The table lists the maximum gap near the Fermi level and maximum atomic spin moment of 13 point defects in crystals that contain tantalum, calculated with PBEsol in SIESTA. Relaxation of the structures was done separately, with r2SCAN.

| crystal | crystal structure | defect | max. gap near the Fermi level (eV) | max. spin moment of an atom (μB) |
|---|---|---|---|---|
| TaCr3Ag2S8 | R-3m | S vacancy (next to 1 Ag and 3 Cr), cell of 27 atoms | 0.281 | 3.1 |
| Ba2TaBiO6 | R-3 | Ta-on-Bi antisite, cell of 40 atoms | 1.912 | 1.0 |
| Na2TaNbO6 | C2 | Nb interstitial, cell of 31 atoms | 2.393 | 0.6 |
| LuTaO4 | P2/c | Ta vacancy, cell of 23 atoms | 2.962 | 1.1 |
| KTaO3 | cubic perovskite | 8.33% N | 1.249 | 0.7 |
| Li2TaNbO6 | R3 | Zr-doped, cell of 40 atoms | 3.404 | 0.1 |
| TaVO5 | P4/nmm | Ge-doped, cell of 28 atoms | 2.046 | 0.1 |
| YTaO4 | P2/c | 12.5% N | 2.445 | 0.7 |
| Lu2TaNbO8 | P2 | Lu vacancy (site 2 of 2), cell of 23 atoms | 2.744 | 0.5 |
| SrTa2O6 | P4/mmm | Sr interstitial, cell of 37 atoms | 2.339 | 0.0 |
| TaAlO4 | Pbcn | Ta vacancy, cell of 47 atoms | 2.038 | 1.1 |
| YScTa2O8 | P2 | Ta vacancy (site 1 of 2), cell of 23 atoms | 2.787 | 0.8 |
| Ta2O5 | Cmmm | 25% Pd | 0.398 | 0.3 |

No clear link between maximum gap near the Fermi level and maximum atomic spin moment appears in these data. The 3 crystals that contain niobium have a mean maximum gap near the Fermi level of 2.847 eV, the others one of 1.846 eV.